### Computed Fermi velocity, density, lattice parameter a and maximum atomic spin moment for crystals of space group Pmmm

We calculated the Fermi velocity, density, lattice parameter a and maximum atomic spin moment of 9 crystals of space group Pmmm with LDA, running the calculations in SIESTA. The table gathers the results.

<table>
<tr><th>crystal</th><th>mean Fermi velocity (×10⁵ m/s)</th><th>density (g/cm³)</th><th>a (Å)</th><th>max. spin moment of an atom (μB)</th></tr>
<tr><td>Mn2AlCu</td><td>2.597</td><td>7.1</td><td>2.586</td><td>2.204</td></tr>
<tr><td>CoNiPd2</td><td>2.856</td><td>11.2</td><td>2.618</td><td>1.821</td></tr>
<tr><td>TaAlCoRu</td><td>2.898</td><td>11.5</td><td>3.049</td><td>0.273</td></tr>
<tr><td>Fe2PdPt</td><td>4.429</td><td>13.3</td><td>2.650</td><td>2.769</td></tr>
<tr><td>TaCoNiRu</td><td>2.748</td><td>13.5</td><td>3.625</td><td>0.352</td></tr>
<tr><td>TaCoAgRu</td><td>2.617</td><td>13.5</td><td>3.531</td><td>0.585</td></tr>
<tr><td>FeNiPdPt</td><td>3.039</td><td>13.6</td><td>3.590</td><td>3.110</td></tr>
<tr><td>FeCoPtRh</td><td>3.025</td><td>13.9</td><td>3.586</td><td>2.719</td></tr>
<tr><td>CoPdPtW</td><td>2.428</td><td>16.8</td><td>3.712</td><td>0.000</td></tr>
</table>

The largest maximum atomic spin moment belongs to FeNiPdPt (3.110 μB), the smallest to CoPdPtW (0.000 μB). In this table, maximum atomic spin moment and Fermi velocity tend to move in the same direction, with a larger maximum atomic spin moment in most cases pairing with a higher Fermi velocity. Mn2AlCu and TaAlCoRu run against this tendency. Mn2AlCu has the larger maximum atomic spin moment of the two (2.204 μB and 0.273 μB), while its Fermi velocity is lower (2.597 ×10⁵ m/s and 2.898 ×10⁵ m/s). Even with nearly equal maximum atomic spin moment, at 2.769 μB for Fe2PdPt and 2.719 μB for FeCoPtRh, the two crystals differ clearly in Fermi velocity, which is 4.429 ×10⁵ m/s and 3.025 ×10⁵ m/s. It is common for LDA to give slightly smaller volumes than measured. The densities are then slightly too high.